The table below lists the change in volume per atom, maximum gap near the Fermi level and distance to the site's neighbours of 16 point defects in crystals that contain sulfur, all calculated with rVV10 in the unnamed code.

| crystal | crystal structure | defect | change in volume (%) | max. gap near the Fermi level (eV) | mean distance to neighbours (Å) |
|---|---|---|---|---|---|
| InSbS | C2/m | Te-doped, cell of 36 atoms | 1.73 | 0.68 | 2.9175 |
| HfS2 | CdI2 type | Sr-doped, cell of 27 atoms | 2.19 | 1.13 | 2.8538 |
| HfPtSn2S8 | P3m1 | Se-doped, cell of 36 atoms | 0.68 | 0.61 | 2.7209 |
| GaS | P6_3/mmc | Hg-doped, cell of 32 atoms | 0.29 | 0.72 | 2.5797 |
| WMo3S8 | Imm2 | Sb-doped, cell of 24 atoms | 4.07 | 0.33 | 2.5739 |
| MoS2 | R3m | 3.12% As | -0.01 | 0.76 | 2.5717 |
| ZrS3 | P2_1/m | 12.5% V, +2% biaxial strain in the (001) plane | -0.59 | 0.83 | 2.5690 |
| WMoS4 | Cm | Se-doped, cell of 36 atoms | 0.72 | 0.87 | 2.5675 |
| Mo2SBr2 | Cmcm | Cl-doped, cell of 30 atoms | -0.60 | 0.96 | 2.5655 |
| SiS2 | P2_1/c | 6.25% In | 1.14 | 2.79 | 2.4964 |
| WS2 | P6_3/mmc | Nb-doped, cell of 24 atoms | 0.52 | 0.63 | 2.4705 |
| PdGeS3 | C2/m | 16.7% Pt | 0.23 | 0.98 | 2.3659 |
| SnS2 | CdI2 type | Ni-doped, cell of 27 atoms | -2.35 | 0.56 | 2.3647 |
| Sb2S3 | Pnma | Ni-doped, cell of 40 atoms | -1.00 | 0.40 | 2.3394 |
| Ge4TeSe2S | Pm | Al-doped, cell of 32 atoms | -0.89 | 0.44 | 2.3037 |
| GeS | Pnma | Cu-doped, cell of 32 atoms | -0.39 | 1.20 | 2.2338 |

No crystal here has a distance to the site's neighbours above that of Te-doped InSbS, 2.9175 Å, and none falls below that of Cu-doped GeS, 2.2338 Å. Where the change in volume per atom is larger, the distance to the site's neighbours tends to be larger too. With a change in volume per atom of 1.14 %, SiS2 with 6.25% In outranks Hg-doped GaS at 0.29 %. Its distance to the site's neighbours, however, comes out smaller: 2.4964 Å for SiS2 with 6.25% In against 2.5797 Å for Hg-doped GaS. Nb-doped WS2 and ZrS3 with 12.5% V break the pattern too. Nb-doped WS2 has the larger change in volume per atom, 0.52 % against -0.59 %, yet its distance to the site's neighbours of 2.4705 Å is smaller than the 2.5690 Å of ZrS3 with 12.5% V. On average, the distance to the site's neighbours comes to 2.3011 Å for the 3 crystals that contain germanium and to 2.5839 Å for the rest.